For 8 crystals of two elements we collect here the volume per atom and elastic constant C44, obtained from calculations with PET-OMat-S in UPET 0.3.1.

```
crystal,volume per atom (Å³),C44 (GPa)
NiW3 (Cu3Au type),14.88,150
FePt (CsCl type),14.20,98
Ta2B (CdI2 type),14.57,81
Ni4Pt (R-3m),12.04,81
NiHg (P4/mmm),15.62,59
TaS4 (P4/mcc),18.56,42
ErSc (WC type),27.72,27
MnTe2 (Fd-3m),27.24,6
```

The volume per atom spans a range from 12.04 Å³ for Ni4Pt to 27.72 Å³ for ErSc. As a rule, crystals with a larger volume per atom tend to have a lower elastic constant C44, though the tendency is not strict.

One exception is NiW3: its volume per atom of 14.88 Å³ is larger than that of Ni4Pt (12.04 Å³), but its elastic constant C44, 150 GPa, is higher than the 81 GPa of Ni4Pt. If we separate out the 3 crystals that contain nickel, their mean volume per atom comes to 14.18 Å³, while the rest average 20.46 Å³.